Table of outward shift of the neighbours and maximum shift of a host atom for arsenic vacancies

We ran PBE calculations in the unnamed plane-wave code on 10 arsenic vacancies, and the table shows the resulting outward shift of the neighbours and maximum shift of a host atom.

```
crystal     crystal structure                                       defect  mean outward shift of neighbours (Å)  max. shift of a host atom (Å)
Ga2AsN                     Cm   As vacancy (site 1 of 4), cell of 31 atoms                                 −0.33                           0.54
Al3SbAs2                I-4m2                 As vacancy, cell of 53 atoms                                 −0.19                           0.32
Al2Ga5As6P                R3m   As vacancy (site 1 of 6), cell of 41 atoms                                 −0.17                           0.55
Al2Ga3As5                 R3m   As vacancy (site 3 of 5), cell of 39 atoms                                 −0.17                           0.50
BaAg2As2               I4/mmm                 As vacancy, cell of 24 atoms                                 −0.15                           0.21
GaIn2As3                   Cm   As vacancy (site 1 of 6), cell of 35 atoms                                 −0.12                           0.59
Zr2As3P                    Pm   As vacancy (site 4 of 6), cell of 23 atoms                                  0.01                           0.14
Zn2SiGeAs4                I-4                 As vacancy, cell of 39 atoms                                  0.02                           0.42
Ga3InAs4                 Amm2  As vacancy (next to 4 Ga), cell of 31 atoms                                  0.03                           0.55
In6Sb2As3P               P3m1   As vacancy (site 1 of 3), cell of 35 atoms                                  0.23                           0.26
```

The As vacancy in In6Sb2As3P shows the largest outward shift of the neighbours in this set, 0.23 Å, and the As vacancy in Ga2AsN the smallest, −0.33 Å. No clear trend links the maximum shift of a host atom to the outward shift of the neighbours in the data shown here. Splitting the table helps here: the 3 crystals that contain indium reach a mean outward shift of the neighbours of 0.05 Å, and the remaining ones −0.14 Å. The As vacancy in Ga2AsN and the As vacancy in Ga3InAs4 match closely in maximum shift of a host atom (0.54 Å versus 0.55 Å) but are well apart in outward shift of the neighbours, where the As vacancy in Ga2AsN has −0.33 Å and the As vacancy in Ga3InAs4 has 0.03 Å.